For 11 crystals of three elements, we report the minimum optical phonon frequency, longitudinal speed of sound and transverse speed of sound as obtained from calculations with PET-OMat-S, run in UPET 0.3.1. The mean atomic mass in the table is not a result of the calculations but follows directly from the chemical formula.

\begin{tabular}{lrrrr}
\hline
crystal & mean atomic mass (u) & min. optical phonon at Γ (cm⁻¹) & longitudinal speed of sound (km/s) & transverse speed of sound (km/s) \\
\hline
PtIrSi2 (Pmn2\_1) & 110.9 & 59 & 5.17 & 2.79 \\
CuAg2Sn (Pmm2) & 99.5 & 48 & 3.40 & 1.45 \\
CdPbP2 (I-42d) & 95.4 & 44 & 3.66 & 1.93 \\
MgHg2S3 (Imm2) & 86.9 & 29 & 3.63 & 1.76 \\
In2Se2S (Imm2) & 83.9 & 56 & 2.76 & 1.63 \\
Ni3SiSn3 (Cm) & 80.0 & 80 & 4.54 & 2.33 \\
Mn2TeS (P3m1) & 67.4 & 41 & 3.31 & 1.53 \\
Al5Rh4Ru (P4/m) & 64.8 & 129 & 6.57 & 3.77 \\
Al2CuRh (Heusler) & 55.1 & 129 & 5.68 & 2.74 \\
Al3CoCu (P3m1) & 40.7 & 168 & 6.83 & 4.01 \\
CoNi3B4 (Pm) & 34.8 & 178 & 7.57 & 3.92 \\
\hline
\end{tabular}

- Among the crystals listed, the highest longitudinal speed of sound belongs to CoNi3B4 (7.57 km/s) and the lowest longitudinal speed of sound to In2Se2S (2.76 km/s).
- The longitudinal speeds of sound and transverse speeds of sound in the table broadly rise together, so that a crystal with a higher longitudinal speed of sound usually also has a higher transverse speed of sound.
- Set against In2Se2S, CuAg2Sn breaks the pattern: with 3.40 km/s its longitudinal speed of sound is higher than the 2.76 km/s of In2Se2S, but with 1.45 km/s its transverse speed of sound is lower than the 1.63 km/s of In2Se2S.
- Taken together, the 3 crystals in the table that contain sulfur reach a mean longitudinal speed of sound of 3.23 km/s, while the others average 5.43 km/s.